Computed density, mean nearest-neighbour distance and formation energy for crystals that contain molybdenum

For 11 crystals that contain molybdenum, the following table gives the density, mean nearest-neighbour distance and formation energy as calculated with PBEsol in GPAW 26.7.0. The mean atomic mass is included for reference and follows from the formula alone.

| crystal | density (g/cm³) | mean nearest-neighbour distance (Å) | formation energy (eV/atom) | mean atomic mass (u) |
|---|---|---|---|---|
| NbPt2Mo5 (P-4m2) | 12.91 | 2.562 | -0.18 | 120.35 |
| CuPtRuMo9 (P4mm) | 11.46 | 2.732 | 0.10 | 101.94 |
| W2MoSi3Ge3 (Cm) | 10.00 | 2.614 | -0.29 | 85.09 |
| TaWMo3P5 (P3m1) | 9.28 | 2.451 | -0.75 | 80.75 |
| WMoSiC (P31m) | 10.75 | 2.280 | -0.11 | 79.97 |
| HfMoN2 (P-3m1) | 11.73 | 2.206 | -1.01 | 75.61 |
| Co2Mo (P6_3/mmc) | 10.19 | 2.422 | -0.02 | 71.27 |
| MgFeCuMo (P4mm) | 7.13 | 2.580 | 0.31 | 59.91 |
| MoSi2 (P6_222) | 6.35 | 2.554 | -0.57 | 50.71 |
| TiMoH (Cm) | 7.25 | 1.855 | -0.19 | 48.27 |
| MoTe2O9 (P4/mmm) | 5.06 | 1.888 | -1.16 | 41.26 |

The mean nearest-neighbour distance ranges from 1.855 Å for TiMoH up to 2.732 Å for CuPtRuMo9. On the whole, crystals with a larger mean nearest-neighbour distance also have a higher mean atomic mass, though not every pair follows this. Not all crystals follow this pattern. The mean nearest-neighbour distance is larger for MgFeCuMo (2.580 Å) than for TaWMo3P5 (2.451 Å), whereas the mean atomic mass of MgFeCuMo (59.91 u) is lower than that of TaWMo3P5 (80.75 u). MoSi2 is a further exception. Its mean nearest-neighbour distance is larger than that of WMoSiC (2.554 Å against 2.280 Å), yet its mean atomic mass is lower than that of WMoSiC (50.71 u against 79.97 u).